### Computed minimum optical phonon frequency and maximum zone-centre phonon frequency without LO shift for a set of crystals of three elements

Calculated values (PBEsol, the unnamed code) of the minimum optical phonon frequency and maximum zone-centre phonon frequency without LO shift for 10 crystals of three elements follow.

```
crystal   structure  min. optical phonon at Γ (cm⁻¹)  max. phonon at Γ, no LO shift (cm⁻¹)
YTaN2      P6_3/mmc                            99.04                                659.80
Ti3NbN4      P4/mmm                           152.36                                604.87
Cu2SiS3      Cmc2_1                            67.45                                542.30
TaVSi2        P-6m2                            83.32                                501.83
NiIrSi2      Pmc2_1                           121.51                                437.27
Mn4Co3Ni     P4/mmm                           111.91                                316.03
In4SbAs3       Amm2                            32.85                                210.54
ZnGaAu        P-62m                            25.78                                194.74
ThBiSe       P4/nmm                            53.09                                158.39
GaInSb2          Cm                            41.88                                145.62
```

The highest minimum optical phonon frequency in the table belongs to Ti3NbN4 (152.36 cm⁻¹), the lowest to ZnGaAu (25.78 cm⁻¹). Where the minimum optical phonon frequency is higher, the maximum zone-centre phonon frequency without LO shift is mostly higher too. An exception: Mn4Co3Ni, with minimum optical phonon frequency 111.91 cm⁻¹, has a maximum zone-centre phonon frequency without LO shift of 316.03 cm⁻¹, while Cu2SiS3, with minimum optical phonon frequency 67.45 cm⁻¹, has 542.30 cm⁻¹. So Mn4Co3Ni has the higher minimum optical phonon frequency, but its maximum zone-centre phonon frequency without LO shift is lower. NiIrSi2 and YTaN2 also break the trend. NiIrSi2 has the higher minimum optical phonon frequency, 121.51 cm⁻¹ against 99.04 cm⁻¹, yet its maximum zone-centre phonon frequency without LO shift is lower than that of YTaN2, 437.27 cm⁻¹ against 659.80 cm⁻¹.